For this exercise I calculated the band gaps of 11 crystals that contain oxygen with WC, running GPAW, and collected the results in the table below. The crystal structures come from an earlier relaxation with PBEsol. The mean atomic mass column is taken from the formula, not from the calculations.

```
crystal	structure	mean atomic mass (u)	band gap (eV)
ZrHfGe2O8	I-4	45.25	4.0
Y2ScAlO6	R-3	34.57	4.4
Sr3HfNb2O9	P-3m1	51.41	0.0
Nb2O5	P2/m	37.97	1.7
Zn4Se3O	Cm	64.30	0.0
RuBiO3	R3c	71.61	0.0
CrW3O12	P4	49.72	0.0
NaTaO3	Cmcm	50.39	2.4
SnSiO4	P2_1	35.13	2.5
BaSrFeBiO6	F-43m	58.58	0.0
HfTiO4	Pmma	48.39	1.9
```

In most cases, the crystals whose band gap is larger are those whose mean atomic mass is lower. Not every pair fits. The mean atomic mass of NaTaO3 is higher than that of Nb2O5 (50.39 u against 37.97 u), although the band gap of NaTaO3 is larger (2.4 eV against 1.7 eV).